**Crystals of space group Cm, shear modulus, minimum optical phonon frequency, bulk modulus and mean nearest-neighbour distance**

For each of 18 crystals of space group Cm, the table gives shear modulus, minimum optical phonon frequency, bulk modulus and mean nearest-neighbour distance. These are MACE-MPA-0+D3(BJ) results obtained with MACE 0.3.16.

```
crystal      shear modulus (GPa)  min. optical phonon at Γ (cm⁻¹)  bulk modulus (GPa)  mean nearest-neighbour distance (Å)
Cd3HgBr3Cl5                  7.3                             27.7                  16                                 2.70
Ga2TeSe                     14.8                             40.5                  29                                 2.49
BiSb3Te3Se3                 16.4                             40.0                  33                                 2.95
BiSb3Se6                    16.3                             46.9                  36                                 2.83
GeSnSb4Te8                  16.4                             40.3                  41                                 2.98
Cd4HgSe5                    10.9                             21.6                  44                                 2.66
SiGeP2                      27.0                             66.0                  44                                 2.30
MgZnCd2Se4                  15.0                             29.6                  49                                 2.54
Cd4HgS5                     12.3                             27.0                  57                                 2.54
W2TeSe2S                    35.6                             89.2                  74                                 2.51
AlGa5As6                    36.7                             64.3                  77                                 2.45
Lu4S5O                      28.8                             58.0                  82                                 2.47
Ga5InP6                     39.7                             56.6                  84                                 2.37
Al3Ga3P5N                   39.2                             81.1                  89                                 2.21
MgZnCd2O4                   25.9                             62.3                 103                                 2.03
Mg2Zn3CdO6                  34.2                             62.1                 122                                 1.99
In2SiGeO7                   51.5                             96.7                 127                                 1.77
AlGa3In2N6                  82.2                             86.6                 153                                 1.96
```

In most cases, the larger the mean nearest-neighbour distance, the lower the bulk modulus. One exception: Cd4HgSe5, with mean nearest-neighbour distance 2.66 Å, has a bulk modulus of 44 GPa, while Ga2TeSe, with mean nearest-neighbour distance 2.49 Å, has 29 GPa. So Cd4HgSe5 has the larger mean nearest-neighbour distance but its bulk modulus is higher. Compared with SiGeP2, W2TeSe2S too has the larger mean nearest-neighbour distance (2.51 Å against 2.30 Å) but a bulk modulus that is higher (74 GPa against 44 GPa). Of the crystals listed, GeSnSb4Te8 has the largest mean nearest-neighbour distance and In2SiGeO7 the smallest. Not all of these crystals are known to be makeable. Calculations of this kind cannot show this, and some exist only on paper.